**Calculated values of work function and surface energy for a set of films that contain nitrogen**

Each row below is one of 10 films that contain nitrogen, with its work function and surface energy as calculated by GPAW using PBEsol.

| crystal | crystal structure | film | work function (eV) | surface energy (J/m²) |
|---|---|---|---|---|
| TaMoN2(10-10) | P-3m1 | 7.4 Å | 4.5 | 2.37 |
| HfN(001) | rock salt | 18.0 Å | 2.3 | 1.67 |
| Ti4CN(100) | I-4m2 | 6.2 Å | 3.6 | 2.06 |
| ZrMoN2(11-20) | P-6m2 | 4.4 Å | 3.7 | 2.48 |
| HfTiCrN3(110) | I4mm | 4.3 Å | 2.7 | 1.40 |
| HfTiNbN3(110) | I4mm | 6.6 Å | 2.7 | 1.57 |
| Zr2CN(100) | P4/nmm | 8.2 Å | 3.0 | 3.25 |
| Sr2N(11-20) | R-3m | 9.5 Å | 2.3 | 0.65 |
| Ti2AlN(11-20) | P6_3/mmc | 5.9 Å | 3.4 | 2.47 |
| HfTi2CN2(010) | Imm2 | 4.3 Å | 2.8 | 1.77 |

- Crystals with a higher surface energy tend to have a larger work function as well, though not in every case.
- An example that goes the other way: the surface energy of Zr2CN(100) (3.25 J/m²) is higher than that of TaMoN2(10-10) (2.37 J/m²), and still Zr2CN(100) has a smaller work function, 3.0 eV compared with 4.5 eV.
- HfN(001) likewise does not follow the tendency when set against HfTiCrN3(110). With 1.67 J/m², its surface energy is higher than the 1.40 J/m² of HfTiCrN3(110), while its work function is smaller, at 2.3 eV compared with 2.7 eV.